Gap between filled and empty levels and defect formation energy of point defects in crystals that contain hafnium from calculation

Calculated gap between filled and empty levels and defect formation energy of 7 point defects in crystals that contain hafnium are collected in the table. All values were obtained with PBEsol in GPAW 26.7.0.

\begin{tabular}{lrrrr}
\hline
crystal & crystal structure & defect & gap between filled and empty levels (eV) & defect formation energy (eV) \\
\hline
ZrHfTi2O8 & I-4 & O vacancy (site 1 of 2), cell of 23 atoms & 0.5 & 5.537 \\
HfSi2GeO8 & Pmm2 & O vacancy (site 4 of 8), cell of 23 atoms & 2.1 & 4.813 \\
HfTi3O8 & P-4m2 & Hf vacancy, cell of 47 atoms & 0.0 & 16.757 \\
HfCrCuSe4 & P2/m & Cu-on-Cr antisite, cell of 28 atoms & 0.0 & 1.216 \\
HfGe2N4 & R3m & Ge-on-Hf antisite (6-fold site), cell of 28 atoms & 1.1 & 2.886 \\
Hf3TiO8 & I-42m & H interstitial, cell of 25 atoms & 0.0 & 1.987 \\
Hf2SiGeO8 & I-4 & O interstitial, cell of 25 atoms & 4.5 & 2.359 \\
\hline
\end{tabular}

The Hf vacancy in HfTi3O8 has the highest defect formation energy in the table, and the Cu-on-Cr antisite in HfCrCuSe4 has the lowest defect formation energy. No systematic trend connects the gap between filled and empty levels with the defect formation energy in the table. Separating the 3 crystals that contain titanium from the rest gives a mean defect formation energy of 8.094 eV for this group and 2.818 eV for the remainder. The defects are neutral, and their energies refer to atoms exchanged with the pure elements.